**Calculated ionisation energy, band gap and electron affinity of films with (110) faces**

The values below are calculated, not measured. They give the ionisation energy, band gap and electron affinity of 15 films with (110) faces, from LDA runs in VASP. The structures used here come from an earlier relaxation with PBE.

| crystal | crystal structure | film | ionisation energy (eV) | band gap (eV) | electron affinity (eV) |
|---|---|---|---|---|---|
| AlAs(110) | zinc blende | 6.1 Å | 5.6 | 0.3 | 5.3 |
| Pb2SeS(110) | P4/mmm | 9.2 Å | 4.7 | 0.6 | 4.1 |
| SiC(110) | zinc blende | 15.5 Å, H-capped | 5.2 | 1.6 | 3.6 |
| BN(110) | zinc blende | 12.8 Å | 7.0 | 2.4 | 4.6 |
| GeSe2(110) | I-42d | 12.8 Å | 6.3 | 1.4 | 4.9 |
| Ca3BN3(110) | P4/mmm | 5.1 Å | 3.2 | 0.9 | 2.4 |
| SiGe(110) | zinc blende | 21.8 Å, H-capped | 4.5 | 0.7 | 3.8 |
| InHO2(110) | Pmn2_1 | 13.6 Å | 6.9 | 1.3 | 5.7 |
| InAs(110) | zinc blende | 4.4 Å | 5.3 | 1.4 | 3.9 |
| SiO2(110) | C222_1 | 8.8 Å | 7.5 | 2.6 | 4.9 |
| CdPdO2(110) | Pmna | 3.5 Å | 5.9 | 0.6 | 5.3 |
| SiGeO4(110) | C222_1 | 15.2 Å | 8.6 | 3.8 | 4.8 |
| GaN(110) | zinc blende | 6.4 Å | 6.1 | 1.5 | 4.6 |
| InP(110) | zinc blende | 4.2 Å | 5.6 | 1.7 | 3.9 |
| GaAs(110) | zinc blende | 16.3 Å | 5.1 | 0.5 | 4.5 |

InHO2(110) has the largest electron affinity in the table, 5.7 eV. Ca3BN3(110) has the smallest, 2.4 eV. Crystals with a larger electron affinity mostly have a higher ionisation energy as well. There are exceptions. Compare AlAs(110) and BN(110): electron affinity 5.3 eV and 4.6 eV, ionisation energy 5.6 eV and 7.0 eV. Here the crystal with the larger electron affinity has the lower ionisation energy, against the trend. Compare CdPdO2(110) with SiGeO4(110) as well. Their electron affinities are 5.3 eV and 4.8 eV, so the electron affinity of CdPdO2(110) is larger. Their ionisation energies are 5.9 eV and 8.6 eV. The ionisation energy of CdPdO2(110) is thus lower, which again goes against the trend. Group the crystals that contain oxygen. There are 4 of them, with a mean electron affinity of 5.2 eV. The others average 4.1 eV.